Table of mean nearest-neighbour distance and density for crystals that contain gold

We use UPET 0.3.1 to calculate, with PET-OMat-S+D3(BJ), the mean nearest-neighbour distance and density of 11 crystals that contain gold. The table collects the results. Unlike the other columns, the mean atomic mass is not a calculated result but follows from the formula.

\begin{tabular}{lrrrr}
\hline
crystal & structure & mean atomic mass (u) & mean nearest-neighbour distance (Å) & density (g/cm³) \\
\hline
Al2AgAuS4 & P222\_1 & 60.9 & 2.308 & 4.89 \\
CsAuTe & Pmma & 152.5 & 2.992 & 6.46 \\
ScAuSi & half-Heusler & 90.0 & 2.651 & 7.81 \\
Rb2Au2ICl5 & P1 & 86.9 & 2.562 & 4.64 \\
CsAuBr2Cl & Cm & 105.0 & 2.697 & 5.29 \\
ScAuBr4 & C2/m & 93.6 & 2.679 & 5.33 \\
InAuCl4 & R-3m & 75.6 & 2.303 & 5.00 \\
InAu4Bi & R3 & 185.3 & 2.871 & 15.09 \\
LiAuTe4 & P2/c & 119.1 & 2.708 & 7.32 \\
Ga2AgAuS4 & P222\_1 & 71.6 & 2.338 & 5.63 \\
Au2WS4 & P-42m & 100.9 & 2.329 & 6.90 \\
\hline
\end{tabular}

Crystals with a larger mean nearest-neighbour distance mostly have a higher mean atomic mass as well. The tendency fails for ScAuSi against Au2WS4: the mean nearest-neighbour distance of ScAuSi is larger (2.651 Å versus 2.329 Å), and still its mean atomic mass is lower (90.0 u versus 100.9 u). The mean nearest-neighbour distance ranges from 2.303 Å for InAuCl4 to 2.992 Å for CsAuTe.